**Summary of lattice parameter a, density, maximum zone-centre phonon frequency without LO shift and minimum optical phonon frequency for crystals of the CdI2 type that contain aluminium**

The table below lists the lattice parameter a, density, maximum zone-centre phonon frequency without LO shift and minimum optical phonon frequency of 7 crystals of the CdI2 type that contain aluminium. All values were calculated with PBEsol in VASP 6.6.1.

```
crystal  a (Å)  density (g/cm³)  max. phonon at Γ, no LO shift (cm⁻¹)  min. optical phonon at Γ (cm⁻¹)
Al2Ni    2.781              4.6                                361.01                           171.12
ZnAl2    2.801              4.2                                275.46                            93.08
Al2Cu    2.842              4.5                                346.92                           161.51
Al2Cd    2.916              5.1                                267.67                            60.20
Al2Pt    2.916              9.0                                385.98                           142.17
Al2Re    4.306              9.3                                388.37                           109.29
Al2Mo    4.375              5.6                                406.75                            70.38
```

In most cases, a higher density goes together with a larger lattice parameter a. Compare Al2Ni and ZnAl2: the density is higher for Al2Ni (4.6 g/cm³ as opposed to 4.2 g/cm³), yet the lattice parameter a of Al2Ni is smaller, at 2.781 Å against 2.801 Å. The lattice parameter a ranges from 2.781 Å for Al2Ni to 4.375 Å for Al2Mo.